The table below lists the outward shift of the neighbours and maximum shift of a host atom of 12 gallium vacancies, as calculated with GFN1-xTB in tblite 0.8.0.

| crystal | crystal structure | defect | mean outward shift of neighbours (Å) | max. shift of a host atom (Å) |
|---|---|---|---|---|
| ScAl2GaP4 | P4/mmm | Ga vacancy, +3% biaxial strain in the (001) plane, cell of 31 atoms | 0.0 | 0.069 |
| Ga6SbAs5 | R3 | Ga vacancy (site 3 of 4), cell of 23 atoms | 0.0 | 0.093 |
| Al5Ga3AsP7 | R3m | Ga vacancy (site 2 of 3), cell of 47 atoms | 0.0 | 0.098 |
| Ga3AlAs4 | P-4m2 | Ga vacancy (site 2 of 2), +1% biaxial strain in the (001) plane, cell of 31 atoms | -0.1 | 0.130 |
| AlGa6SbAs6 | Cm | Ga vacancy (site 2 of 6), cell of 27 atoms | -0.1 | 0.286 |
| AlGa4As5 | Cm | Ga vacancy (site 1 of 4), cell of 29 atoms | -0.2 | 0.160 |
| Al3Ga3SbAs5 | P3m1 | Ga vacancy (site 3 of 3), cell of 35 atoms | -0.2 | 0.158 |
| AlGa2As3 | P3m1 | Ga vacancy (site 1 of 2), cell of 23 atoms | -0.2 | 0.160 |
| Al2Ga3As5 | R3m | Ga vacancy (site 2 of 3), cell of 39 atoms | -0.2 | 0.188 |
| GaAlAs2 | R3m | Ga vacancy, cell of 27 atoms | -0.2 | 0.213 |
| AlGaInP3 | C2 | Ga vacancy (site 1 of 2), cell of 35 atoms | -0.2 | 0.731 |
| Al2Ga3SbAs4 | R3m | Ga vacancy (site 1 of 3), cell of 29 atoms | -0.5 | 0.601 |

The maximum shift of a host atom ranges from 0.069 Å for the Ga vacancy in ScAl2GaP4 to 0.731 Å for the Ga vacancy in AlGaInP3. A larger maximum shift of a host atom is usually accompanied by a smaller outward shift of the neighbours in this table. Not every crystal fits. The Ga vacancy in AlGa6SbAs6 has a larger maximum shift of a host atom than the Ga vacancy in Al3Ga3SbAs5 (0.286 Å against 0.158 Å), but a larger outward shift of the neighbours (-0.1 Å against -0.2 Å).